**Table of crystals with the antifluorite structure with their lattice parameter a, density and band gap**

I calculated the lattice parameter a, density and band gap for 10 crystals with the antifluorite structure with PW91, using SIESTA 5.4.2, and put the results in the table below.

| crystal | a (Å) | density (g/cm³) | band gap (eV) |
|---|---|---|---|
| Al2Pt | 5.980 | 7.74 | 0.000 |
| Ga2Pt | 6.034 | 10.12 | 0.000 |
| Mg2Si | 6.399 | 1.94 | 0.361 |
| Mg2Ge | 6.449 | 3.00 | 0.441 |
| Mg2Sn | 6.829 | 3.49 | 0.000 |
| Na2Se | 6.865 | 2.57 | 2.100 |
| Mg2Pb | 6.926 | 5.11 | 0.000 |
| K2Se | 7.683 | 2.30 | 2.252 |
| Rb2S | 7.800 | 2.84 | 2.075 |
| Rb2Se | 8.004 | 3.24 | 1.960 |

Crystals with a higher density mostly have a smaller band gap, though not in every case. One exception is Rb2S compared with Mg2Si: the density of Rb2S is higher (2.84 g/cm³ against 1.94 g/cm³), but its band gap is larger, at 2.075 eV against 0.361 eV. Taking the 3 crystals that contain selenium as one group, their mean band gap is 2.104 eV, while the other crystals average 0.411 eV. Going down the group in Na2Se 2.100 eV, K2Se 2.252 eV, Rb2Se 1.960 eV, the band gap doesn't follow one direction all the way. Band gaps calculated with PW91 are usually smaller than measured ones. With PW91, volumes are usually a bit larger than measured ones, and densities correspondingly a bit low.